# Table of volume per atom and density for crystals that contain nitrogen

Calculations with PBEsol in Quantum ESPRESSO 7.5 gave the volume per atom and density of 16 crystals that contain nitrogen, which the table reports. The calculations do not determine the mean atomic mass, which the formula gives.

```
crystal,structure,volume per atom (Å³),density (g/cm³),mean atomic mass (u)
Zr3Si3N8,R-3m,10.82,5.2,34
SrZn2N2,P-3m1,13.16,6.2,49
Zr2Hf2CN3,Cm,11.82,10.4,74
Sc3Ga2InN6,Cm,10.88,6.0,39
Nb3InN4,Pm-3m,11.05,8.4,56
Ta4C3N,Fmm2,11.12,14.5,97
Nb3CrC2N2,Cm,10.28,7.7,48
Sc3AlN4,P-43m,13.20,3.4,27
Y3Sc2InN6,Cm,12.97,5.9,46
Sc2Ga3InN6,P-3m1,10.49,6.6,41
RuN,P-62m,10.48,9.1,58
YSc2N3,C2/c,12.23,5.0,37
ZrW3N4,Pm-3m,10.38,14.0,87
Ti7C2N5,C2/m,9.46,5.4,31
Ti2VC2N,I4mm,9.30,5.5,31
Al5B2N7,R3m,9.21,3.3,18
```

In the table, the volume per atom of Sc3AlN4 (13.20 Å³) is the largest, and that of Al5B2N7 (9.21 Å³) the smallest. No consistent trend connects the volume per atom with the mean atomic mass here. A similar volume per atom does not imply a similar mean atomic mass: Nb3CrC2N2 has 10.28 Å³ and 48 u, ZrW3N4 has 10.38 Å³ and 87 u.